The table below gives the band gap and ionisation energy of 11 films with (0001) faces, all calculated with HSE06@PBE in GPAW. The calculations start from structures relaxed beforehand with PBEsol.

| crystal | crystal structure | film | band gap (eV) | ionisation energy (eV) |
|---|---|---|---|---|
| CO2(0001) | P3_221 | 7.7 Å | 7.6 | 10.636 |
| Al2O3(0001) | R-3c | 8.7 Å | 6.5 | 7.910 |
| YOF(0001) | R-3m | 12.5 Å | 6.3 | 7.614 |
| LiNbO3(0001) | R-3 | 4.7 Å | 6.1 | 7.808 |
| SiO2(0001) | P3_121 | 5.4 Å | 5.4 | 9.636 |
| Ga2O3(0001) | R-3c | 11.2 Å | 4.6 | 8.213 |
| Y2O3(0001) | R-3c | 7.5 Å | 4.3 | 5.407 |
| Bi2O3(0001) | R-3c | 4.6 Å | 2.9 | 5.266 |
| SiGe(0001) | P6_3/mmc | 6.4 Å, H-capped | 2.1 | 5.110 |
| Si(0001) | P6_3/mmc | 9.5 Å, H-capped | 1.5 | 4.945 |
| K3Sb(0001) | P6_3/mmc | 21.4 Å | 1.0 | 2.723 |

As a rule, though not without exceptions, the crystals whose band gap is larger also have the higher ionisation energy. Compared with Ga2O3(0001), YOF(0001) has the larger band gap (6.3 eV against 4.6 eV) and yet the lower ionisation energy (7.614 eV against 8.213 eV). A further exception is found in Al2O3(0001) and SiO2(0001). Although the band gap of Al2O3(0001) is larger, at 6.5 eV compared with 5.4 eV, its ionisation energy (7.910 eV) is lower than that of SiO2(0001) (9.636 eV).